Density and lattice parameter a of crystals of space group P31m that contain carbon, computed values

For 14 crystals of space group P31m that contain carbon, the density and lattice parameter a given here were obtained from PET-OMat-S calculations carried out with UPET 0.3.1. Unlike the other columns, the mean atomic mass is derived from the formula rather than calculated.

```
crystal       density (g/cm³)  a (Å)  mean atomic mass (u)
TaVCN                  10.581  5.023                 64.48
Ta2WMo3C3N3            12.111  5.103                 75.97
Ta4CN                  15.126  5.368                124.97
Si5GeC6                 3.663  5.400                 23.76
TiSi5C6                 3.291  5.467                 21.70
TaSi5C6                 4.912  5.475                 32.79
HfTa2Si9C12             5.600  5.483                 39.05
Si5SnC6                 4.045  5.496                 27.60
Hf2TaSi9C12             5.511  5.521                 38.95
Si6GeC5                 3.489  5.591                 25.10
Hf5NbC3                11.673  5.647                113.49
Zn3Si2GeC3S3            4.309  5.816                 38.10
Si5C                    2.560  6.183                 25.41
Si6Ge5C                 3.870  6.572                 45.31
```

There is a general tendency for the mean atomic mass to be higher in crystals whose density is higher. The tendency does not hold for every pair. TaSi5C6 has the higher density (4.912 g/cm³ against 3.870 g/cm³ for Si6Ge5C), yet its mean atomic mass of 32.79 u is lower than that of Si6Ge5C, at 45.31 u.

The lower density of Si6Ge5C compared with TaSi5C6, despite its heavier atoms, follows from the space those atoms occupy: the volume per atom is 19.442 Å³ for Si6Ge5C and 11.083 Å³ for TaSi5C6. Since density is mean atomic mass over volume per atom, the extra room outweighs the extra mass. Of all the crystals in the table, Ta4CN shows the highest density (15.126 g/cm³) and Si5C the lowest (2.560 g/cm³).